The following values of density of states near the Fermi level, volume per atom and density were obtained by calculation for 12 crystals of space group Pmm2 that contain molybdenum. All calculations used PBE as implemented in CP2K.

| crystal | DOS within 0.2 eV of the Fermi level (states/eV per atom) | volume per atom (Å³) | density (g/cm³) |
|---|---|---|---|
| NbMoCN | 0.15 | 10.818 | 8.246 |
| TaMoN2 | 0.40 | 10.549 | 11.999 |
| TaNbWMoN4 | 0.41 | 10.598 | 11.941 |
| NbMoN2 | 0.41 | 10.551 | 8.533 |
| VMoN2 | 0.50 | 9.484 | 7.656 |
| Pt2Ir2WMo3 | 0.54 | 15.196 | 17.023 |
| Ag2Pt2WMo3 | 0.57 | 15.886 | 14.080 |
| ZrTi2MoSi4 | 0.65 | 15.831 | 5.182 |
| AgIrWMo | 0.71 | 15.588 | 15.443 |
| NbAgIrMo | 0.82 | 16.118 | 12.594 |
| ZrMoSnC | 0.95 | 19.756 | 6.680 |
| Nb3Al2Mo3 | 0.95 | 16.498 | 7.807 |

The data show that a larger volume per atom is usually found alongside a higher density of states near the Fermi level. Against the tendency, VMoN2 shows a higher density of states near the Fermi level than NbMoCN (0.50 states/eV per atom against 0.15 states/eV per atom) together with a smaller volume per atom (9.484 Å³ against 10.818 Å³).

Averaged over the 5 crystals that contain nitrogen, the volume per atom is 10.400 Å³, against 16.410 Å³ for the remaining crystals. The volume per atom follows no single direction in the series VMoN2 9.484 Å³, NbMoN2 10.551 Å³, TaMoN2 10.549 Å³, in which one element descends its group.